Volume per atom, band gap and formation energy of crystals of space group Cmc2_1

I ran PBEsol calculations in VASP for 12 crystals of space group Cmc2_1. The table gives their volume per atom, band gap and formation energy. These results do not tell us which of the crystals can be made. Some have never been made and exist only on paper.

| crystal | volume per atom (Å³) | band gap (eV) | formation energy (eV/atom) |
|---|---|---|---|
| Al2BN3 | 8.736 | 4.544 | −1.32 |
| Cs2LiVO4 | 18.488 | 3.981 | −2.33 |
| YTaO4 | 13.058 | 3.543 | −3.29 |
| LaTaO4 | 13.507 | 3.318 | −3.33 |
| NbSbO5 | 14.170 | 2.510 | −2.00 |
| B3Sb2P | 15.457 | 0.850 | 0.14 |
| Ag5PS4 | 19.390 | 0.735 | −0.08 |
| Li2FeSe3 | 21.310 | 0.000 | −0.57 |
| In3SbAs2 | 30.238 | 0.000 | −0.14 |
| NiAs | 13.871 | 0.000 | −0.34 |
| ScZr2HfN | 18.415 | 0.000 | −0.82 |
| CdHg2SeS2 | 26.400 | 0.000 | −0.31 |

The volume per atom ranges from 8.736 Å³ for Al2BN3 to 30.238 Å³ for In3SbAs2. Crystals with a larger volume per atom mostly have a smaller band gap. It is a tendency, not a strict rule. Compare Cs2LiVO4 with NiAs. Cs2LiVO4 has the larger volume per atom of the two, 18.488 Å³ against 13.871 Å³. Its band gap is still larger, 3.981 eV against 0.000 eV. Similar volume per atom doesn't mean similar band gap here. Cs2LiVO4 and ScZr2HfN have 18.488 Å³ and 18.415 Å³ for the first, and 3.981 eV and 0.000 eV for the second.